Below are the defect formation energy and maximum gap near the Fermi level for 7 point defects in crystals that contain tellurium. All values were calculated with PBEsol using GPAW.

```
crystal	crystal structure	defect	defect formation energy (eV)	max. gap near the Fermi level (eV)
GeSb2Te3Se	–	Te-on-Se antisite, sheet, cell of 28 atoms	0.230	0.26
RbTlTe	Pnma	Tl interstitial, cell of 25 atoms	1.068	0.72
Bi2Te3	–	Te vacancy (6-fold site), sheet, cell of 34 atoms	1.539	0.48
AlInHgTe4	I-4	Te-on-In antisite, cell of 35 atoms	2.240	0.52
ZnCdTeSe	P3m1	Zn vacancy, cell of 35 atoms	2.463	0.69
Zn5Te3Se2	R3m	Zn vacancy (site 1 of 5), cell of 29 atoms	2.564	1.04
Cd3Te2Se	Pm	Cd vacancy (site 6 of 6), cell of 23 atoms	2.644	0.73
```

A higher defect formation energy mostly goes with a larger maximum gap near the Fermi level in this table. The tendency does not hold for the Te-on-In antisite in AlInHgTe4 and the Tl interstitial in RbTlTe: the Te-on-In antisite in AlInHgTe4 has the higher defect formation energy, 2.240 eV against 1.068 eV, but a smaller maximum gap near the Fermi level, 0.52 eV against 0.72 eV. The Zn vacancy in Zn5Te3Se2 has the largest maximum gap near the Fermi level in the table, 1.04 eV, and the Te-on-Se antisite in GeSb2Te3Se the smallest, 0.26 eV. Defect energies in this section assume neutral defects and atoms exchanged with the pure elements.